Calculations with SevenNet-0 in SevenNet provided the bulk modulus, mean nearest-neighbour distance and minimum optical phonon frequency of 8 crystals that contain sulfur, which are summarized in the table below.

```
crystal     structure  bulk modulus (GPa)  mean nearest-neighbour distance (Å)  min. optical phonon at Γ (cm⁻¹)
ZrPbS2F2         P4mm                  25                                2.535                               32
Mg3CdTe2S2       Cmm2                  41                                2.586                               52
NaH6SO6F           R3                  46                                1.173                              141
Mg5Cd3S8          P-4                  54                                2.485                               59
CdPbSeS           R3m                  57                                2.869                               50
ScAlGaInS6         Cm                  58                                2.387                               62
MgZn5S6            R3                  67                                2.369                               79
GaInS3       P6_3/mmc                  68                                2.478                              −82
```

Among these crystals, NaH6SO6F has the highest minimum optical phonon frequency (141 cm⁻¹), while GaInS3 has the lowest (−82 cm⁻¹). There is a general tendency for the minimum optical phonon frequency to be lower in crystals whose mean nearest-neighbour distance is larger. Against this trend, Mg3CdTe2S2 has a larger mean nearest-neighbour distance than GaInS3 (2.586 Å versus 2.478 Å), and still the minimum optical phonon frequency of Mg3CdTe2S2 is higher: 52 cm⁻¹ against −82 cm⁻¹. A similar mean nearest-neighbour distance does not imply a similar minimum optical phonon frequency here. For Mg5Cd3S8 the mean nearest-neighbour distance is 2.485 Å and the minimum optical phonon frequency 59 cm⁻¹, for GaInS3 the mean nearest-neighbour distance is 2.478 Å and the minimum optical phonon frequency −82 cm⁻¹. Imaginary phonon frequencies are reported here as negative values. If the table contains any, the structure in this form is not stable.